Calculations with PBEsol in the unnamed plane-wave code gave the surface energy, maximum atomic spin moment and work function listed here for 9 films with (100) faces that contain ruthenium.

| crystal | crystal structure | film | surface energy (J/m²) | max. spin moment of an atom (μB) | work function (eV) |
|---|---|---|---|---|---|
| Mn2PtRuP2(100) | Pmn2_1 | 5.4 Å | 1.9 | 3.33 | 4.71 |
| Co6Ru(100) | C2/m | 11.7 Å | 3.2 | 1.73 | 4.56 |
| CoNiRu(100) | P2_1/m | 8.7 Å | 3.1 | 1.43 | 4.84 |
| Sr2HfRuO6(100) | I4/m | 8.4 Å | 1.4 | 1.00 | 4.29 |
| Al4Co3Ni2Ru3(100) | P2/m | 18.2 Å | 2.4 | 1.00 | 4.83 |
| CaRuO3(100) | Pnma | 8.3 Å | 1.4 | 0.87 | 4.53 |
| CoRuSiGe(100) | P2_1 | 13.9 Å | 2.2 | 0.62 | 4.41 |
| CoRuSi2(100) | P2_1 | 13.7 Å | 2.7 | 0.57 | 4.53 |
| Sr2NbRuO6(100) | I4/m | 8.4 Å | 1.4 | 0.55 | 4.01 |

Mn2PtRuP2(100) had the largest maximum atomic spin moment, 3.33 μB, and Sr2NbRuO6(100) the smallest, 0.55 μB. Where the maximum atomic spin moment was larger, the work function was usually larger too. One exception was Sr2HfRuO6(100): its maximum atomic spin moment was larger than that of CoRuSi2(100) (1.00 μB against 0.57 μB), yet its work function was smaller (4.29 eV against 4.53 eV). A further exception appeared when Mn2PtRuP2(100) was compared with CoNiRu(100). Despite the larger maximum atomic spin moment of Mn2PtRuP2(100) (3.33 μB, against 1.43 μB for CoNiRu(100)), the work function of Mn2PtRuP2(100) came out smaller: 4.71 eV for Mn2PtRuP2(100) and 4.84 eV for CoNiRu(100).